The following 8 point defects in crystals that contain cadmium are listed with their distance to the site's neighbours and change in volume per atom, as calculated with PET-OMAD-S in the program UPET 0.3.1.

| crystal | crystal structure | defect | mean distance to neighbours (Å) | change in volume (%) |
|---|---|---|---|---|
| LiCd | R-3m | 12.5% In | 2.99 | 1.9 |
| MgCdTeS | R3m | In-doped, cell of 28 atoms | 2.63 | 0.9 |
| ZnCdTe2 | R3m | Ag-doped, cell of 28 atoms | 2.76 | 0.6 |
| ZnCdSeS | P3m1 | Cl-doped, −1.5% biaxial strain in the (0001) plane, cell of 36 atoms | 2.63 | 0.4 |
| ZnCdO2 | Pmn2_1 | 12.5% In | 2.10 | -0.3 |
| CdCu2SnTe2S2 | Fmm2 | 12.5% Ga | 2.51 | -0.4 |
| CdAs2 | I4_122 | Si-doped, cell of 24 atoms | 2.47 | -0.5 |
| CdP2 | Pna2_1 | 25% Au | 2.42 | -3.4 |

As a rule, the crystals with the larger distance to the site's neighbours are also those whose change in volume per atom is larger. The trend does not hold everywhere. Compared with ZnCdO2 with 12.5% In, Si-doped CdAs2 has a larger distance to the site's neighbours (2.47 Å against 2.10 Å), but its change in volume per atom is smaller (-0.5 % against -0.3 %).